The table lists maximum atomic spin moment and maximum gap near the Fermi level for 7 point defects in crystals that contain hafnium. All values were calculated with LDA in SIESTA 5.4.2. The structures used here come from an earlier relaxation with PBEsol.

```
crystal    crystal structure                                      defect  max. spin moment of an atom (μB)  max. gap near the Fermi level (eV)
HfSe2                      –         Se vacancy, sheet, cell of 35 atoms                             0.006                               0.772
HfZnCu2S4                I-4         Zn-on-Hf antisite, cell of 32 atoms                             0.000                               1.381
Hf3Si3N8                  R3                Hf vacancy, cell of 27 atoms                             0.520                               2.049
Hf3TiO8                I-42m            H interstitial, cell of 25 atoms                             0.527                               3.372
ZrHf3O8                P-4m2  Hf vacancy (site 2 of 2), cell of 47 atoms                             0.611                               3.497
ZrHfSi2O8              I-4m2  Si vacancy (site 1 of 2), cell of 35 atoms                             0.802                               3.711
ZrHfO4                 I-4m2                Zr vacancy, cell of 29 atoms                             0.585                               3.729
```

The largest maximum gap near the Fermi level in the table belongs to the Zr vacancy in ZrHfO4. The smallest belongs to the Se vacancy in HfSe2. There is a tendency here. A larger maximum gap near the Fermi level mostly means a larger maximum atomic spin moment. The Zn-on-Hf antisite in HfZnCu2S4 and the Se vacancy in HfSe2 are one exception. The maximum gap near the Fermi level of the Zn-on-Hf antisite in HfZnCu2S4 is larger (1.381 eV against 0.772 eV). But its maximum atomic spin moment is smaller (0.000 μB against 0.006 μB).